### Outward shift of the neighbours, maximum shift of a host atom and gap between filled and empty levels across point defects in crystals that contain nitrogen

I ran PBE calculations in VASP 6.6.1 for 12 point defects in crystals that contain nitrogen. The table gives their outward shift of the neighbours, maximum shift of a host atom and gap between filled and empty levels.

| crystal | crystal structure | defect | mean outward shift of neighbours (Å) | max. shift of a host atom (Å) | gap between filled and empty levels (eV) |
|---|---|---|---|---|---|
| Al5As2PN2 | R3m | Al vacancy (site 5 of 5), cell of 29 atoms | -0.316 | 0.34 | 0.000 |
| SiGeSnN4 | P2_1/m | Ge-on-Sn antisite, cell of 28 atoms | -0.134 | 0.16 | 1.527 |
| Al3GaP2N2 | Pm | P vacancy (next to 4 Al), cell of 31 atoms | -0.095 | 0.33 | 0.000 |
| Si3N4 | P31c | N vacancy (site 3 of 4), cell of 27 atoms | -0.077 | 0.22 | 0.000 |
| AlIn5N6 | P3m1 | N vacancy (site 5 of 6), cell of 35 atoms | -0.069 | 0.09 | 0.000 |
| AlGa2N3 | P3m1 | Al-on-Ga antisite (site 3 of 4), cell of 36 atoms | -0.054 | 0.06 | 2.296 |
| GaAlN2 | R-3m | Al-on-Ga antisite, cell of 28 atoms | -0.040 | 0.04 | 2.344 |
| Sc2AlN3 | Immm | N vacancy (site 1 of 2), cell of 29 atoms | 0.071 | 0.13 | 0.000 |
| YSc3AlN5 | R3m | N vacancy (site 3 of 5), cell of 29 atoms | 0.113 | 0.14 | 0.000 |
| Si3Ge2SnN8 | C2 | Ge vacancy, cell of 27 atoms | 0.135 | 0.37 | 0.034 |
| Al3Ga2InN6 | P3m1 | In-on-Al antisite (site 2 of 3), cell of 36 atoms | 0.210 | 0.21 | 1.021 |
| GaInN2 | P3m1 | Ga vacancy (site 3 of 3), cell of 35 atoms | 0.394 | 0.43 | 0.000 |

The largest outward shift of the neighbours belongs to the Ga vacancy in GaInN2, with 0.394 Å. The smallest belongs to the Al vacancy in Al5As2PN2, with -0.316 Å. Knowing the maximum shift of a host atom of a crystal here tells you little about its outward shift of the neighbours. 3 crystals in the table contain indium. Their mean outward shift of the neighbours is 0.178 Å, against -0.044 Å for the others.